Results for point defects in crystals that contain silicon: gap between filled and empty levels, defect formation energy and maximum shift of a host atom

For 13 point defects in crystals that contain silicon, the gap between filled and empty levels, defect formation energy and maximum shift of a host atom were computed at the r2SCAN level in the unnamed code and are listed here.

| crystal | crystal structure | defect | gap between filled and empty levels (eV) | defect formation energy (eV) | max. shift of a host atom (Å) |
|---|---|---|---|---|---|
| SiGe3O8 | C2/m | Si vacancy, cell of 47 atoms | 0.307 | 15.594 | 0.17 |
| ZnAl6SiN8 | Pm | Al vacancy (site 1 of 4), cell of 31 atoms | 0.573 | 9.244 | 0.24 |
| SiGe3Sn2N8 | R3m | Sn vacancy (4-fold site), cell of 27 atoms | 0.000 | 7.719 | 0.11 |
| TiSiN2O | Cc | O vacancy, cell of 39 atoms | 1.905 | 5.870 | 0.28 |
| Si2SnC3 | Cm | C-on-Si antisite (site 3 of 4), cell of 24 atoms | 0.713 | 5.318 | 0.35 |
| MgSiO3 | R-3 | H interstitial, cell of 41 atoms | 0.000 | 5.267 | 0.59 |
| BaSi2 | P4_332 | Ba vacancy, cell of 47 atoms | 0.000 | 3.120 | 0.11 |
| Si4SnC5 | R3m | Sn-on-Si antisite (site 3 of 4), cell of 30 atoms | 1.389 | 2.393 | 0.25 |
| Co3IrSi4 | R3 | Ir vacancy, cell of 31 atoms | 0.000 | 1.638 | 0.17 |
| SiGeSn2O8 | Cmm2 | Li interstitial, cell of 25 atoms | 0.000 | 0.185 | 0.14 |
| SiSn | zinc blende | Si-on-Sn antisite, cell of 32 atoms | 0.675 | -0.283 | 0.19 |
| SiGeSnN4 | Pm | Ge-on-Sn antisite (site 1 of 2), cell of 28 atoms | 2.201 | -1.575 | 0.27 |
| ZrSiC2 | R3m | O interstitial, cell of 65 atoms | 1.191 | -2.746 | 0.56 |

The gap between filled and empty levels did not follow the defect formation energy in any clear way here. At the top of the range for defect formation energy was the Si vacancy in SiGe3O8 with 15.594 eV. At the bottom was the O interstitial in ZrSiC2 with -2.746 eV.

The defects were neutral, and their energies are for atoms exchanged with the pure elements.